### Crystals that contain gallium: band gap and mean nearest-neighbour distance

Below you'll find 8 crystals that contain gallium with their band gap and mean nearest-neighbour distance. These are calculated values. The method was PBEsol, run in VASP.

```
crystal,structure,band gap (eV),mean nearest-neighbour distance (Å)
Ga2In2Sb3As,Pm,0.00,2.6311
Al2GaIn3As6,P3m1,0.00,2.5197
Al2GaIn5Sb5P3,Pm,0.00,2.5661
Al3Ga5Au4,P-43m,0.00,2.6025
AlGa3Sb4,Pmm2,0.29,2.6490
Ga3InAs3P,Pm,0.33,2.4344
Sc2GaN3,Pm,2.42,2.0178
NaLiGa2S4,I-4,2.86,2.3543
```

For the 4 crystals that contain aluminium, I get a mean band gap of 0.07 eV. The remaining ones give 1.40 eV. Crystals with a larger band gap mostly have a smaller mean nearest-neighbour distance. It is a tendency, not a strict rule. AlGa3Sb4 and Al2GaIn3As6 go against this. AlGa3Sb4 has the larger band gap, 0.29 eV against 0.00 eV. Yet its mean nearest-neighbour distance is larger, 2.6490 Å against 2.5197 Å.